# Sheets that contain selenium: mean nearest-neighbour distance, layer spacing and density of states near the Fermi level

We calculated the mean nearest-neighbour distance, layer spacing and density of states near the Fermi level of 8 sheets that contain selenium. The method was LDA. The program was SIESTA 5.4.2. The results are collected in the table below.

```
crystal       form  mean nearest-neighbour distance (Å)  layer spacing (Å)  DOS within 0.2 eV of the Fermi level (states/eV per atom)
HfTaSe4   2 layers                                2.594             5.9727                                                        0.4
VSeS      3 layers                                2.368             5.8929                                                        0.8
TaSe2     3 layers                                2.581             6.0259                                                        0.6
Bi3Se4    2 layers                                2.905            12.1417                                                        0.4
TiSe2     2 layers                                2.532             5.8688                                                        0.3
TiSnSe3S  2 layers                                2.523             5.8859                                                        0.2
GeTeSe    3 layers                                2.686             6.2322                                                        0.6
ZrTeSe    4 layers                                2.735             6.3204                                                        0.2
```

A pattern appears when we sort by mean nearest-neighbour distance. As the mean nearest-neighbour distance becomes larger, the layer spacing mostly becomes larger. Some crystals may break the pattern. Not every crystal follows this trend. Compare TiSe2 with VSeS. TiSe2 has the larger mean nearest-neighbour distance of the two, 2.532 Å against 2.368 Å. Yet its layer spacing is smaller, 5.8688 Å against 5.8929 Å. Let us start with the mean nearest-neighbour distance. Bi3Se4 has the largest mean nearest-neighbour distance in the table, at 2.905 Å. VSeS has the smallest, at 2.368 Å.